# Films that contain tellurium compared by net spin moment per atom and density of states near the Fermi level

We calculated the net spin moment per atom and density of states near the Fermi level of 10 films that contain tellurium with PBE, running the calculations in VASP 6.6.1. The table gathers the results. The geometry of each crystal comes from an earlier relaxation with PBEsol, a separate method.

| crystal | crystal structure | film | net moment per atom (μB) | DOS within 0.2 eV of the Fermi level (states/eV per atom) |
|---|---|---|---|---|
| Mn3CrTe4(10-10) | P-3m1 | 3.6 Å | 1.963 | 0.752 |
| Mn3P2Te(100) | – | 8 Å, Te at the surface | 1.145 | 0.714 |
| CrTe(10-10) | NiAs type | 14.0 Å | 1.851 | 0.602 |
| Fe3Te4Se2(010) | – | 9 Å, Se at the surface | 0.257 | 0.750 |
| FeTe2(010) | – | 9 Å, Te at the surface | 0.313 | 0.939 |
| ZnCoTe2(11-20) | R3m | 6.2 Å | 0.462 | 0.816 |
| MnNiTe2(10-10) | P-3m1 | 13.9 Å | 0.826 | 0.527 |
| Fe3TeSe2(10-10) | – | 10 Å, Te at the surface | 0.933 | 1.107 |
| MnTe2(001) | Pa-3 | 12.6 Å | 0.690 | 0.792 |
| Fe3Te4S2(010) | – | 9 Å, S at the surface | 0.054 | 0.667 |

For density of states near the Fermi level, the table runs from 0.527 states/eV per atom for MnNiTe2(10-10) up to 1.107 states/eV per atom for Fe3TeSe2(10-10). If you look for a link between density of states near the Fermi level and net spin moment per atom here, you will not find a clear one. Mn3CrTe4(10-10) and Fe3Te4Se2(010) have nearly the same density of states near the Fermi level, 0.752 states/eV per atom and 0.750 states/eV per atom, but clearly different net spin moment per atom: 1.963 μB against 0.257 μB.